Calculated mean nearest-neighbour distance, density of states near the Fermi level and minimum optical phonon frequency for 12 crystals of space group Cmmm that contain oxygen are tabulated here. Method: PBEsol, program: unnamed code.

| crystal | mean nearest-neighbour distance (Å) | DOS within 0.2 eV of the Fermi level (states/eV per atom) | min. optical phonon at Γ (cm⁻¹) |
|---|---|---|---|
| AlWO4 | 1.90 | 0.21 | 150 |
| AlMoO4 | 1.90 | 0.23 | 146 |
| RuWO4 | 1.96 | 0.45 | 132 |
| Hf4C3O | 2.27 | 0.22 | 126 |
| TaWO4 | 1.99 | 0.44 | 125 |
| MoSnO4 | 2.03 | 0.33 | 123 |
| ScWO4 | 1.97 | 0.34 | 115 |
| SrCu2O3 | 2.01 | 0.31 | 104 |
| SbPO4 | 1.80 | 0.07 | 84 |
| LaWO4 | 2.02 | 0.38 | -68 |
| TiIrO4 | 1.97 | 0.37 | -97 |
| SrCd2O3 | 2.22 | 0.14 | -162 |

No clear link between the mean nearest-neighbour distance and the density of states near the Fermi level is visible here. Where the table gives a negative frequency, the mode is imaginary. This form of the structure is thus not stable.